The following table gives the layer spacing, interlayer binding energy and density of states near the Fermi level of 6 sheets that contain titanium. Every value in it was calculated with PBE+D3(BJ) in VASP.

```
crystal                              form  layer spacing (Å)  binding energy of the two layers (J/m²)  DOS within 0.2 eV of the Fermi level (states/eV per atom)
TiTe2    turned 180°, Te over a deeper Te              6.643                                     0.54                                                        0.5
TiSe2       parallel, Se over a deeper Se              5.939                                     0.54                                                        0.3
ZrTiBr2        parallel, Br over a hollow              9.348                                     0.36                                                        0.6
TiTeSe            turned 180°, Se over Te              6.904                                     0.36                                                        0.4
TiSeS              turned 180°, S over Se              6.325                                     0.35                                                        0.2
TiS2                turned 180°, S over S              6.124                                     0.34                                                        0.1
```

The density of states near the Fermi level ranges from 0.1 states/eV per atom for TiS2 up to 0.6 states/eV per atom for ZrTiBr2. Where the layer spacing is larger, the density of states near the Fermi level is mostly higher as well. Compare TiTeSe and TiTe2. The layer spacing is 6.904 Å for TiTeSe and 6.643 Å for TiTe2, the density of states near the Fermi level 0.4 states/eV per atom and 0.5 states/eV per atom. Here the crystal with the larger layer spacing has the lower density of states near the Fermi level, contrary to the trend.